## Change in volume per atom, distance to the site's neighbours, maximum gap near the Fermi level and substitution energy across bromine-doped crystals

The table below lists change in volume per atom, distance to the site's neighbours, maximum gap near the Fermi level and substitution energy for 8 bromine-doped crystals. All values were calculated with PBE+D3(BJ) in VASP.

```
crystal     crystal structure                                                              defect  change in volume (%)  mean distance to neighbours (Å)  max. gap near the Fermi level (eV)  substitution energy (eV)
SnSeS                      Cm                                          Br-doped, cell of 24 atoms                  1.72                             2.89                                0.52                     −0.42
PtSn2Se4S2                 Cm                                          Br-doped, cell of 27 atoms                  0.69                             2.76                                0.28                      0.27
SiPCl                      Cc                                          Br-doped, cell of 30 atoms                  0.82                             2.24                                0.67                      0.34
Se                     P3_121                                          Br-doped, cell of 27 atoms                  0.49                             2.69                                0.23                      0.47
MoTeSe                  P-6m2                                          Br-doped, cell of 24 atoms                  0.62                             2.64                                0.35                      0.97
Mo2TeSe3                 P3m1  Br-doped, −3% biaxial strain in the (0001) plane, cell of 24 atoms                  0.17                             2.60                                0.33                      0.99
WSeS                    P-6m2                                          Br-doped, cell of 24 atoms                  0.46                             2.63                                0.40                      1.16
WSe2                 P6_3/mmc                                          Br-doped, cell of 24 atoms                 −0.26                             2.62                                0.64                      1.32
```

Crystals with a higher substitution energy mostly have a smaller change in volume per atom. It is a tendency, not a strict rule. Against this, Br-doped SiPCl has a higher substitution energy than Br-doped PtSn2Se4S2 (0.34 eV against 0.27 eV). Its change in volume per atom, 0.82 %, is larger than that of Br-doped PtSn2Se4S2, 0.69 %. For substitution energy, Br-doped WSe2 is at the top with 1.32 eV. Br-doped SnSeS is at the bottom with −0.42 eV.

The defects are neutral. Their energies are for atoms exchanged with the pure elements.